Formation energy, density of states near the Fermi level and volume per atom of crystals of space group Amm2

This table contains 12 crystals of space group Amm2. Their formation energy, density of states near the Fermi level and volume per atom were computed with PBEsol in VASP 6.6.1.

```
crystal,formation energy (eV/atom),DOS within 0.2 eV of the Fermi level (states/eV per atom),volume per atom (Å³)
Ni2Pd4Si3,-0.7118,0.23,12.86
ZnAl4Ag2Pd,-0.2213,0.24,15.63
Zr3HfCN3,-1.7524,0.26,11.93
Al4Ag3,-0.0117,0.30,16.65
In3Cu2Sn,0.0631,0.37,20.30
TaReMoP3,-0.6504,0.41,14.47
TaNbSi4,-0.4275,0.42,14.75
Zn3GaNi3As,-0.1234,0.44,12.65
La2CuPdSi4,-0.6190,0.45,18.80
TaWMoN3,-0.7357,0.45,10.23
SrTaSi2Sn2,0.1602,0.53,22.45
LiCuO4,-0.2432,0.67,9.19
```

A higher formation energy is in general accompanied by a larger volume per atom. One departure is seen for Zn3GaNi3As, whose formation energy of -0.1234 eV/atom is higher than the -0.6190 eV/atom of La2CuPdSi4, while its volume per atom of 12.65 Å³ is smaller than the 18.80 Å³ of La2CuPdSi4. Values of volume per atom extend from 9.19 Å³, calculated for LiCuO4, up to 22.45 Å³, calculated for SrTaSi2Sn2.